This table lists the band gaps of 10 crystals of space group Cm that contain phosphorus, as calculated with r2SCAN in VASP. All calculations start from structures relaxed with PBE. The column for mean atomic mass is derived from the formula alone.

| crystal | band gap (eV) | mean atomic mass (u) |
|---|---|---|
| AlGa5P6 | 1.927 | 46.8 |
| Al2Ga2InAsP4 | 1.852 | 50.7 |
| Al6SbAs3P2 | 1.598 | 47.5 |
| Al3SbAsP | 1.162 | 51.4 |
| Al6PN5 | 1.048 | 21.9 |
| Al7InP4N4 | 0.743 | 30.2 |
| Ga3SbAsP | 0.471 | 72.8 |
| AlGa3Bi3P | 0.000 | 111.8 |
| TaNbP4 | 0.000 | 66.3 |
| In3SbAsP | 0.000 | 95.4 |

- Down the group, with all else equal, the band gap falls step by step: Al3SbAsP 1.162 eV, Ga3SbAsP 0.471 eV, In3SbAsP 0.000 eV.
- The table shows a tendency for a higher mean atomic mass to go along with a smaller band gap.
- One exception is Al2Ga2InAsP4: its mean atomic mass is higher than that of Al6PN5 (50.7 u against 21.9 u), yet its band gap is larger (1.852 eV against 1.048 eV).